We begin with a table of 6 crystals of space group P-3m1 that contain tellurium and their minimum direct gap, mean nearest-neighbour distance and lattice parameter c. The values come from calculations with LDA, carried out in CP2K 2026.2. The mean atomic mass follows from the formula alone, so it is not among the calculated results.

| crystal | minimum direct gap (eV) | mean atomic mass (u) | mean nearest-neighbour distance (Å) | c (Å) |
|---|---|---|---|---|
| Sc4GeTe7 | 0.9 | 95 | 2.8418 | 23.3298 |
| Y2Ge2Te5 | 0.9 | 107 | 2.9407 | 17.1364 |
| Ge2Bi2Te5 | 0.4 | 133 | 2.9884 | 16.9870 |
| GeBi4Te7 | 0.3 | 150 | 3.0430 | 23.4531 |
| SnBi4Te7 | 0.2 | 154 | 3.0819 | 23.5684 |
| GeBi2Sb2Te7 | 0.2 | 136 | 3.0223 | 23.3024 |

The mean nearest-neighbour distance and the minimum direct gap tend to move in opposite directions: where the mean nearest-neighbour distance is larger, the minimum direct gap is mostly smaller. GeBi4Te7 and GeBi2Sb2Te7 are one example that goes against this tendency. GeBi4Te7 has the larger mean nearest-neighbour distance (3.0430 Å against 3.0223 Å), but its minimum direct gap is larger: 0.3 eV against 0.2 eV.